# Calculated values of maximum gap near the Fermi level and maximum atomic spin moment for point defects in crystals that contain magnesium

The following table contains calculated maximum gap near the Fermi level and maximum atomic spin moment for 14 point defects in crystals that contain magnesium. The calculations were done with HSEsol in VASP. Prior to these calculations, the crystal structures were relaxed with PBE.

```
crystal    crystal structure                                                                  defect  max. gap near the Fermi level (eV)  max. spin moment of an atom (μB)
MgF2                P4_2/mnm                                             F vacancy, cell of 23 atoms                               5.984                              0.04
Mg2GeSnO6                 R3                                              Bi-doped, cell of 40 atoms                               1.569                              0.18
MgO              zinc blende                                              Li-doped, cell of 32 atoms                               4.487                              0.18
MgZn3Te4               P-43m                                            Mg vacancy, cell of 31 atoms                               1.514                              0.19
MgZnO2                  R-3m  Mg vacancy, −1.6% biaxial strain in the (0001) plane, cell of 27 atoms                               3.755                              0.20
Mg3HgO4                 Cmmm                                            Hg vacancy, cell of 31 atoms                               1.697                              0.23
MgHgS2                   R3m                                            Hg vacancy, cell of 27 atoms                               1.338                              0.23
Mg2ZnO3                P-3m1                                            Zn vacancy, cell of 23 atoms                               4.299                              0.26
MgTe                wurtzite                                            Mg vacancy, cell of 35 atoms                               2.420                              0.29
Mg2SeS                  P3m1                                               P-doped, cell of 36 atoms                               2.146                              0.30
Mg2SiGeN4                 Pc                                               C-doped, cell of 32 atoms                               2.394                              0.36
Mg3Zn2O5                C2/m                                            Zn vacancy, cell of 29 atoms                               3.550                              0.40
MgSiO3                  C2/m                                              Ag-doped, cell of 30 atoms                               2.647                              0.45
MgCdS2                  P3m1                                              Mn-doped, cell of 36 atoms                               2.780                              4.44
```

I obtain the largest maximum atomic spin moment for Mn-doped MgCdS2, with 4.44 μB, and the smallest for the F vacancy in MgF2, with 0.04 μB. Within this set, the maximum gap near the Fermi level and the maximum atomic spin moment vary without any evident connection. The 3 crystals that contain sulfur have a mean maximum atomic spin moment of 1.66 μB, compared with 0.25 μB for the others.